This table holds the lattice parameter b, lattice parameter a and minimum direct gap that I calculated for 10 crystals of space group Pm that contain oxygen. The calculations were done with r2SCAN in GPAW 26.7.0.

```json
[
  {"crystal": "MgZnCd2O4", "b (Å)": 3.39, "a (Å)": 5.4649, "minimum direct gap (eV)": 0.93},
  {"crystal": "ZnSnO2", "b (Å)": 3.39, "a (Å)": 4.8232, "minimum direct gap (eV)": 0.97},
  {"crystal": "MgZn2CdO4", "b (Å)": 3.31, "a (Å)": 5.3443, "minimum direct gap (eV)": 1.19},
  {"crystal": "Mg2ZnCdO4", "b (Å)": 3.32, "a (Å)": 5.3130, "minimum direct gap (eV)": 1.63},
  {"crystal": "MgZn3O4", "b (Å)": 3.25, "a (Å)": 5.1813, "minimum direct gap (eV)": 1.64},
  {"crystal": "Hf2TiSiO8", "b (Å)": 3.06, "a (Å)": 4.5888, "minimum direct gap (eV)": 2.39},
  {"crystal": "Ba2SrTi3O9", "b (Å)": 3.96, "a (Å)": 4.0107, "minimum direct gap (eV)": 2.98},
  {"crystal": "Zr2TiPb3O9", "b (Å)": 4.06, "a (Å)": 4.2636, "minimum direct gap (eV)": 3.14},
  {"crystal": "ZrHf2SiO8", "b (Å)": 3.13, "a (Å)": 4.6639, "minimum direct gap (eV)": 3.35},
  {"crystal": "Hf2SiSnO8", "b (Å)": 3.11, "a (Å)": 4.6331, "minimum direct gap (eV)": 3.55}
]
```

On the whole, a larger minimum direct gap goes with a smaller lattice parameter a in this table. Hf2SiSnO8 and Ba2SrTi3O9 are an exception. Hf2SiSnO8 has the larger minimum direct gap (3.55 eV against 2.98 eV). Yet its lattice parameter a is larger, at 4.6331 Å against 4.0107 Å. Likewise, Mg2ZnCdO4 does not follow the tendency when compared with ZnSnO2. With 1.63 eV it has the larger minimum direct gap (against 0.97 eV for ZnSnO2), while its lattice parameter a is larger than that of ZnSnO2, at 5.3130 Å versus 4.8232 Å. I find the largest minimum direct gap for Hf2SiSnO8 (3.55 eV) and the smallest for MgZnCd2O4 (0.93 eV).